### Calculated formation energy and Fermi velocity for crystals of two elements

The table below lists 7 crystals of two elements with their formation energy and Fermi velocity. All values were calculated with WC in SIESTA 5.4.2.

```
crystal   structure  formation energy (eV/atom)  mean Fermi velocity (×10⁵ m/s)
LiAl2      fluorite                        0.24                            10.9
HfPt2        I4/mmm                       -1.05                             4.1
MgSi2     CdI2 type                        0.04                             8.9
TaAl           R-3m                       -0.05                             4.9
FeRh      CsCl type                       -0.03                             3.1
SiC         WC type                        0.99                            11.0
Ag3Pd    Cu3Au type                       -0.05                             9.3
```

Crystals with a higher formation energy mostly have a higher Fermi velocity as well. An exception: FeRh has a formation energy of -0.03 eV/atom and TaAl one of -0.05 eV/atom, so the formation energy of FeRh is higher. Even so, the Fermi velocity of FeRh (3.1 ×10⁵ m/s) is lower than that of TaAl (4.9 ×10⁵ m/s). The formation energy is highest for SiC (0.99 eV/atom) and lowest for HfPt2 (-1.05 eV/atom).